The table lists 12 crystals of space group P-4m2 with their longitudinal speed of sound and Debye temperature, calculated with PET-OMAD-S in UPET.

| crystal | longitudinal speed of sound (km/s) | elastic Debye temperature (K) |
|---|---|---|
| Li2ZnCdAs2 | 4.4 | 326 |
| Al2SbAs | 5.0 | 319 |
| GaBSb2 | 4.5 | 297 |
| AlInAs2 | 4.5 | 278 |
| NaLi2AgS2 | 4.4 | 262 |
| GeSn2C | 4.3 | 261 |
| ZnHgS2 | 4.0 | 232 |
| MgHgS2 | 3.9 | 208 |
| Cu2ICl | 3.6 | 190 |
| Mg2TeSe | 3.8 | 189 |
| GePb2C | 3.1 | 175 |
| CuAgI2 | 3.0 | 135 |

A higher Debye temperature tends to go with a higher longitudinal speed of sound in this table. Li2ZnCdAs2 and GaBSb2 go against this tendency: Li2ZnCdAs2 has the higher Debye temperature (326 K against 297 K), yet its longitudinal speed of sound, 4.4 km/s, is lower than that of GaBSb2, 4.5 km/s. Averaged over the 3 crystals that contain arsenic, the Debye temperature is 308 K. For the remaining crystals the mean is 217 K.